## Crystals of space group C2 compared by Young's modulus and density

UPET 0.3.1 calculations at the PET-MAD-S 1.6 level gave the Young's modulus and density of 10 crystals of space group C2 shown in the table.

```
crystal       Young's modulus (GPa)  density (g/cm³)
In6SbAsP4                     70.94              5.1
W2MoSi3Ge3                   323.46             10.0
HfTiSi2Ge2                   201.64              7.4
TiNbSi3Ge                    273.88              5.6
Si3Ge3P8                      92.55              3.3
CuAg5As2S8                    36.43              4.8
Ga2In4Sb3As3                  66.99              5.6
Sc2In2P3F3                    51.45              3.8
TaNb2CN2                     475.18             10.2
Nb4AsP3                      244.64              6.8
```

For most crystals in the table, a higher density corresponds to a higher Young's modulus. This does not hold for HfTiSi2Ge2 and TiNbSi3Ge: HfTiSi2Ge2 has the higher density of the two, 7.4 g/cm³ compared with 5.6 g/cm³, while its Young's modulus of 201.64 GPa is lower than the 273.88 GPa of TiNbSi3Ge. Not all of these crystals are necessarily possible to make, and this is not shown by calculations of this kind. Some exist only on paper.